For 11 films that contain sulfur, the ionisation energy, mean nearest-neighbour distance, band gap and electron affinity were calculated with r2SCAN. The calculations were done in VASP. The table shows the results.

```
crystal,crystal structure,film,ionisation energy (eV),mean nearest-neighbour distance (Å),band gap (eV),electron affinity (eV)
Mg2SeS(110),P4/mmm,8.0 Å,5.74,2.60,2.952,2.79
Zn2CdS3(100),Cmc2_1,11.9 Å,6.52,2.32,2.720,3.80
HgPbS2(11-20),R3m,4.1 Å,5.41,2.44,2.176,3.23
Rb2S(111),antifluorite,4.5 Å,2.96,3.37,2.104,0.86
ZnHgSeS(11-20),P3m1,6.1 Å,6.10,2.36,1.992,4.11
PbS(001),rock salt,11.8 Å,4.64,2.71,1.759,2.88
Tl3AsSe2S(010),Cm,9.6 Å,4.84,2.62,1.605,3.23
MgS2(11-20),R-3m,5.9 Å,5.00,2.22,1.442,3.56
GaCuS2(110),I-42d,5.6 Å,5.65,2.23,1.219,4.44
CuInS2(110),I-42d,7.8 Å,5.20,2.30,0.973,4.23
HgS(110),zinc blende,16.7 Å,5.74,2.50,0.516,5.23
```

Rb2S(111) has a mean nearest-neighbour distance of 3.37 Å. This is the largest mean nearest-neighbour distance in the table. MgS2(11-20) has the smallest mean nearest-neighbour distance, at 2.22 Å. When the mean nearest-neighbour distance is larger, the electron affinity is usually smaller. One exception can be seen when HgS(110) is compared with MgS2(11-20). HgS(110) has the larger mean nearest-neighbour distance, 2.50 Å against 2.22 Å. But its electron affinity is larger, 5.23 eV against 3.56 eV.